Grüneisen parameter, elastic constant C11 and heat capacity at 300 K for a set of crystals that contain ruthenium

Using PBEsol in VASP 6.6.1, we obtained the Grüneisen parameter, elastic constant C11 and heat capacity at 300 K of 8 crystals that contain ruthenium. The table shows them.

```
crystal       structure  Grüneisen parameter at 300 K  C11 (GPa)  isobaric heat capacity at 300 K (J/(K·mol of atoms))
NiRu               R-3m                          2.25     506.41                                                    25
LiIn2Ru         Heusler                          1.87     137.57                                                    24
Al3NiRhRu          P4mm                          1.82     319.96                                                    23
Al2NiRu         Heusler                          1.80     276.25                                                    23
ZrRuSb     half-Heusler                          1.72     230.50                                                    25
TaRuSb     half-Heusler                          1.62     293.09                                                    24
LiAl2Ru         Heusler                          1.54     172.75                                                    22
RuSi              P2_13                          1.42     329.80                                                    22
```

Here, knowing the Grüneisen parameter says little about the elastic constant C11. The elastic constant C11 ranges from 137.57 GPa for LiIn2Ru to 506.41 GPa for NiRu. On average, the elastic constant C11 is 367.54 GPa for the 3 crystals that contain nickel. For the rest, it is 232.74 GPa.